### Computed values of volume per atom, Fermi velocity and density of states near the Fermi level for crystals that contain zirconium

For this report, the volume per atom, Fermi velocity and density of states near the Fermi level of 7 crystals that contain zirconium were calculated with revPBE using VASP, and the results are collected in the following table. While the other values come from the calculations, the mean atomic mass is fixed by the formula of each crystal.

| crystal | structure | volume per atom (Å³) | mean Fermi velocity (×10⁵ m/s) | mean atomic mass (u) | DOS within 0.2 eV of the Fermi level (states/eV per atom) |
|---|---|---|---|---|---|
| ZrC | rock salt | 13.206 | 5.6 | 52 | 0.15 |
| ZrN | rock salt | 12.272 | 9.8 | 53 | 0.35 |
| ZrSe | NiAs type | 20.344 | 4.1 | 85 | 0.37 |
| Zr2SiC | R-3m | 16.396 | 5.5 | 56 | 0.37 |
| ZrAgS2 | R3m | 20.170 | 4.4 | 66 | 0.44 |
| ZrNbN2 | P4/mmm | 11.566 | 8.3 | 53 | 0.45 |
| YZrHf2 | Pmm2 | 25.079 | 2.7 | 134 | 0.86 |

Of all the crystals in the table, ZrN has the highest Fermi velocity at 9.8 ×10⁵ m/s, while YZrHf2 has the lowest Fermi velocity at 2.7 ×10⁵ m/s. In most cases, the crystals with a higher Fermi velocity are the ones whose volume per atom is smaller, so the two properties tend to change in opposite directions. One exception can be seen when comparing ZrN with ZrNbN2. Although ZrN has the higher Fermi velocity (9.8 ×10⁵ m/s against 8.3 ×10⁵ m/s), its volume per atom of 12.272 Å³ is larger than that of ZrNbN2, which is 11.566 Å³.